## Crystals of the Cu3Au type that contain tin: elastic constant C11 and bulk modulus

I calculated the elastic constant C11 and bulk modulus of 9 crystals of the Cu3Au type that contain tin with MACE-MPA-0, running MACE 0.3.16, and set out the values in the table below.

```
crystal  C11 (GPa)  bulk modulus (GPa)
CaSn3         58.9                  42
SrSn3         53.3                  35
NaSn3         56.0                  42
Pt3Sn        261.6                 205
AuSn3         66.2                  65
YSn3          73.1                  60
Ni3Sn        246.2                 170
LaSn3         71.3                  52
La3Sn         57.3                  39
```

On the whole, crystals with a higher bulk modulus also have a higher elastic constant C11, although the rule is not without exceptions. Consider NaSn3 and La3Sn. The bulk modulus is 42 GPa for NaSn3 and 39 GPa for La3Sn, so NaSn3 has the higher bulk modulus. Its elastic constant C11, however, is lower: 56.0 GPa, as against 57.3 GPa.